Below you find the surface energy, work function and density of states near the Fermi level of 9 films that contain tantalum. None of these values were measured. They were calculated with PBE in Quantum ESPRESSO 7.5.

| crystal | crystal structure | film | surface energy (J/m²) | work function (eV) | DOS within 0.2 eV of the Fermi level (states/eV per atom) |
|---|---|---|---|---|---|
| Zr3Ta2C5(100) | R-3m | 5.6 Å | 3.991 | 4.673 | 0.86 |
| HfTa2C3(001) | Immm | 4.8 Å | 3.843 | 4.280 | 0.67 |
| ZrTa5C6(100) | C2/m | 9.6 Å | 3.436 | 4.071 | 0.33 |
| Ta3CN2(010) | Ama2 | 4.5 Å | 3.411 | 4.566 | 0.90 |
| TaNbCN(11-20) | P3m1 | 9.0 Å | 2.675 | 4.178 | 0.60 |
| TaNbC2(11-20) | P-6m2 | 4.6 Å | 2.491 | 3.932 | 0.60 |
| Ta2NbGe6(001) | C222 | 20.5 Å | 1.719 | 4.370 | 0.57 |
| Ta3NbC4(110) | P4/mmm | 9.0 Å | 1.541 | 3.564 | 0.36 |
| TaSiC2(10-10) | P6_3mc | 11.1 Å | 1.526 | 4.019 | 0.29 |

Which crystal has the highest surface energy? The answer is Zr3Ta2C5(100), with 3.991 J/m². The lowest surface energy is found for TaSiC2(10-10), with 1.526 J/m². Now compare the density of states near the Fermi level with the surface energy. Crystals with a higher density of states near the Fermi level mostly have a higher surface energy as well. This is a tendency, not a strict rule.

Take TaNbC2(11-20) and ZrTa5C6(100) as a counterexample. Their density of states near the Fermi level values are 0.60 states/eV per atom and 0.33 states/eV per atom. Their surface energy values are 2.491 J/m² and 3.436 J/m². So TaNbC2(11-20) has the higher density of states near the Fermi level, but its surface energy is lower. Take the 4 crystals that contain niobium. Their surface energy averages 2.107 J/m². The other crystals average 3.241 J/m².